For each of 11 films that contain arsenic, the band gap, surface energy and work function given in the table were obtained from PBE calculations carried out with Quantum ESPRESSO.

| crystal | crystal structure | film | band gap (eV) | surface energy (J/m²) | work function (eV) |
|---|---|---|---|---|---|
| La2Au2SnAs(11-20) | P-6m2 | 9.4 Å | 0.000 | 0.731 | 3.75 |
| CaV2As2(11-20) | P-3m1 | 5.9 Å | 0.000 | 1.016 | 3.62 |
| Ru2AsP(010) | Pmc2_1 | 13.0 Å | 0.000 | 1.867 | 4.16 |
| Zn2As3I(001) | C2/c | 7.7 Å | 0.000 | 0.627 | 4.70 |
| Al2Ga3Sb2As3(100) | I-4m2 | 6.3 Å | 0.000 | 0.564 | 4.82 |
| LiFeAs(100) | P4/nmm | 3.8 Å | 0.000 | 1.004 | 4.20 |
| YMnAs2(100) | P4/nmm | 3.9 Å | 0.000 | 1.091 | 4.08 |
| SrPtAs(11-20) | P6_3/mmc | 10.7 Å | 0.000 | 0.846 | 3.71 |
| Ni2AsI(11-20) | P-6m2 | 3.7 Å | 0.000 | 0.117 | 4.62 |
| KFe2As2(101) | I4/mmm | 3.6 Å | 0.000 | 0.770 | 4.21 |
| Pd2PbAs2(100) | P4/nmm | 8.8 Å | 0.000 | 0.507 | 4.57 |

Crystals with a larger work function tend to have a lower surface energy, although the trend is not without exceptions. Ru2AsP(010) and SrPtAs(11-20) go against this tendency. Ru2AsP(010) has the larger work function of the two (4.16 eV against 3.71 eV). Yet its surface energy is higher: 1.867 J/m² against 0.846 J/m². The tendency is also not borne out by LiFeAs(100) and La2Au2SnAs(11-20). In this case the crystal with the larger work function, LiFeAs(100) at 4.20 eV versus 3.75 eV, has the higher surface energy, 1.004 J/m² against 0.731 J/m².